Calculations with revTPSS in VASP 6.6.1 give the density and lattice parameter a of 9 crystals of space group P-43m that contain arsenic, collected in the table. Unlike the other columns, the mean atomic mass comes directly from the formula, not from the calculations.

```json
[
  {"crystal": "Sn3As4", "density (g/cm³)": 5.654, "a (Å)": 5.7752, "mean atomic mass (u)": 93.69},
  {"crystal": "Ga3InAs4", "density (g/cm³)": 5.344, "a (Å)": 5.7869, "mean atomic mass (u)": 77.96},
  {"crystal": "In4As3P", "density (g/cm³)": 5.311, "a (Å)": 6.0692, "mean atomic mass (u)": 89.38},
  {"crystal": "Ge3As4", "density (g/cm³)": 5.296, "a (Å)": 5.4547, "mean atomic mass (u)": 73.94},
  {"crystal": "Ga3AlAs4", "density (g/cm³)": 4.870, "a (Å)": 5.6743, "mean atomic mass (u)": 66.98},
  {"crystal": "Cu3AsS4", "density (g/cm³)": 4.697, "a (Å)": 5.1830, "mean atomic mass (u)": 49.23},
  {"crystal": "AlB3As4", "density (g/cm³)": 4.660, "a (Å)": 5.0392, "mean atomic mass (u)": 44.89},
  {"crystal": "Al3BAs4", "density (g/cm³)": 3.967, "a (Å)": 5.4722, "mean atomic mass (u)": 48.93},
  {"crystal": "Al4SbAs3", "density (g/cm³)": 3.847, "a (Å)": 5.8103, "mean atomic mass (u)": 56.81}
]
```

With 6.0692 Å, In4As3P shows the largest lattice parameter a. AlB3As4 shows the smallest, with 5.0392 Å. A larger lattice parameter a mostly goes with a higher mean atomic mass.

Al4SbAs3 departs from this trend: its lattice parameter a of 5.8103 Å exceeds the 5.7752 Å of Sn3As4, yet its mean atomic mass of 56.81 u is lower than the 93.69 u of Sn3As4. Ge3As4 and Al3BAs4 have nearly the same lattice parameter a (5.4547 Å and 5.4722 Å) but clearly different mean atomic masses (73.94 u and 48.93 u).